## Crystals that contain gallium: density, mean nearest-neighbour distance and formation energy

The table lists the density, mean nearest-neighbour distance and formation energy of 8 crystals that contain gallium. All values were calculated with PBE in VASP 6.6.1.

| crystal | density (g/cm³) | mean nearest-neighbour distance (Å) | formation energy (eV/atom) |
|---|---|---|---|
| GaIn3As2P2 (R3m) | 4.9 | 2.5437 | -0.236 |
| ZnAl3GaCdO8 (P-1) | 5.1 | 1.8922 | -2.164 |
| Y2GaInSe6 (P-3m1) | 4.7 | 2.7942 | -0.895 |
| Al3Ga3Sb3As2P (P31c) | 4.4 | 2.5021 | -0.267 |
| Lu2AlGaO6 (Cm) | 7.5 | 1.9371 | -2.919 |
| ScGaF6 (R-3) | 3.2 | 1.9335 | -3.282 |
| GaHg3 (P6_3/mmc) | 11.1 | 3.1769 | 0.062 |
| La12AlGaAs2 (I4/mmm) | 6.7 | 3.4484 | -0.388 |

The mean nearest-neighbour distance generally increases with the formation energy. This holds for most, though not necessarily all, of the crystals. GaIn3As2P2 and La12AlGaAs2 run against this trend. GaIn3As2P2 has the higher formation energy (-0.236 eV/atom against -0.388 eV/atom). Yet its mean nearest-neighbour distance is smaller, at 2.5437 Å against 3.4484 Å. The formation energy of GaHg3 is the highest in this set, at 0.062 eV/atom. At the other end, ScGaF6 has a formation energy of -3.282 eV/atom.